For 6 sheets that contain copper, we calculated effective electron mass and electron affinity with PBE as implemented in VASP 6.6.1, and the results are collected below.

| crystal | electron mass (mₑ) | electron affinity (eV) |
|---|---|---|
| CuBr | 0.4 | 3.71 |
| CuCl | 0.5 | 4.07 |
| GaCuBr4 | 1.1 | 4.74 |
| CuAuBr2O4 | 1.4 | 5.80 |
| CuAuO4F2 | 3.3 | 5.91 |
| CuAuCl2O4 | 1.4 | 5.96 |

Of all entries, CuAuO4F2 has the largest effective electron mass, at 3.3 mₑ, and CuBr the smallest, at 0.4 mₑ. On the whole, the effective electron mass follows the electron affinity: a crystal with a larger electron affinity usually has a larger effective electron mass. The tendency does not hold for CuAuCl2O4 and CuAuO4F2. The electron affinity is 5.96 eV for CuAuCl2O4 and 5.91 eV for CuAuO4F2, while the effective electron mass is 1.4 mₑ and 3.3 mₑ respectively, so the effective electron mass of CuAuCl2O4 is smaller. A mean effective electron mass of 2.0 mₑ holds for the 3 crystals that contain oxygen, while the rest average 0.7 mₑ.